Computed minimum direct gaps of selected crystals of three elements

This table collects calculated minimum direct gaps for 14 crystals of three elements. The calculations were carried out in SIESTA 5.4.2 with PBEsol. The crystal structures had already been relaxed with LDA before these calculations were done. It should be said that the mean atomic mass is taken from the formula and is not an output of the calculations.

| crystal | structure | minimum direct gap (eV) | mean atomic mass (u) |
|---|---|---|---|
| In3AsP2 | P3m1 | 0.4 | 80.2 |
| ScInSe2 | I4/mcm | 0.4 | 79.4 |
| ZrSnS4 | Imma | 0.2 | 56.4 |
| In5BN6 | P31m | 0.3 | 55.7 |
| YTaO4 | P2/c | 4.5 | 55.6 |
| LuNbO4 | P-4m2 | 1.9 | 55.3 |
| TaNbO5 | Pmn2_1 | 2.6 | 50.6 |
| ScIn3O6 | R3 | 2.4 | 48.5 |
| Zn3CdO4 | C2/m | 0.6 | 46.6 |
| MgZn3O4 | C2/m | 2.0 | 35.6 |
| NbAlO4 | P-4m2 | 2.2 | 30.6 |
| Si2SnO6 | C222 | 3.4 | 30.1 |
| LiNbO3 | C2/m | 3.5 | 29.6 |
| Si2GeN4 | P2_1/m | 3.9 | 26.4 |

Looking at the minimum direct gap, the two ends of the range are YTaO4 at 4.5 eV and ZrSnS4 at 0.2 eV. Broadly speaking, the mean atomic mass falls as the minimum direct gap rises, though there are some exceptions. One exception concerns YTaO4 and NbAlO4. The minimum direct gap is larger for YTaO4 (4.5 eV) than for NbAlO4 (2.2 eV), while the mean atomic mass of YTaO4, at 55.6 u, is higher than that of NbAlO4, at 30.6 u. Averaged over the 4 crystals that contain indium, the minimum direct gap is 0.9 eV, compared with 2.5 eV for the rest.